### Calculated band gap, mean nearest-neighbour distance and work function of films that contain tellurium

The band gap, mean nearest-neighbour distance and work function given here for 8 films that contain tellurium were calculated, with PBE as the method and CP2K 2026.2 as the code.

```
crystal           crystal structure                     film  band gap (eV)  mean nearest-neighbour distance (Å)  work function (eV)
Pt3Te4Se2(10-10)                  –  10 Å, Se at the surface            0.0                                 2.64               5.396
Pd3Te4S2(10-10)                   –   10 Å, S at the surface            0.0                                 2.58               5.376
Ni2TeSe(11-20)                    –   8 Å, Se at the surface            0.0                                 2.47               4.957
Ni3Te4I2(10-10)                   –   10 Å, I at the surface            0.0                                 2.58               4.873
PtTe2(10-10)              CdI2 type                   14.0 Å            0.0                                 2.71               4.508
InTe(001)                 rock salt                    6.3 Å            0.0                                 3.04               4.232
LuTe(10-10)               NiAs type                   10.4 Å            0.0                                 2.97               3.406
CaHfTeO2(100)                  I4mm                    5.7 Å            0.0                                 2.28               3.395
```

The largest mean nearest-neighbour distance belongs to InTe(001), at 3.04 Å. The smallest belongs to CaHfTeO2(100), at 2.28 Å. In this table, the work function and the mean nearest-neighbour distance show no clear relation. The work function barely separates LuTe(10-10) and CaHfTeO2(100), at 3.406 eV and 3.395 eV. The mean nearest-neighbour distance does: 2.97 Å against 2.28 Å.